Crystals of space group P4/mmm compared by formation energy and Debye temperature

The table below lists 11 crystals of space group P4/mmm with their formation energy and Debye temperature, all calculated with SevenNet-l3i5 in SevenNet.

```
crystal     formation energy (eV/atom)  elastic Debye temperature (K)
MnZn2Cu                         −0.016                            288
NiMo                            −0.017                            346
NaEuZn2                         −0.064                            161
TaCo2Cu                         −0.166                            343
AlNi5As                         −0.367                            393
TiInP2                          −0.419                            356
Ba6GaBiO2                       −1.379                            155
SrNb2PbO6                       −2.349                            422
CaHfSO2                         −2.663                            437
KLaNb2O6                        −2.671                            481
BaSr2Hf3O9                      −3.372                            484
```

Broadly speaking, the crystals whose formation energy is higher are the ones whose Debye temperature is lower. One exception is NiMo compared with Ba6GaBiO2: NiMo has the higher formation energy of the two (−0.017 eV/atom against −1.379 eV/atom), yet its Debye temperature is higher (346 K against 155 K). The highest Debye temperature in the table belongs to BaSr2Hf3O9 (484 K), and the lowest to Ba6GaBiO2 (155 K).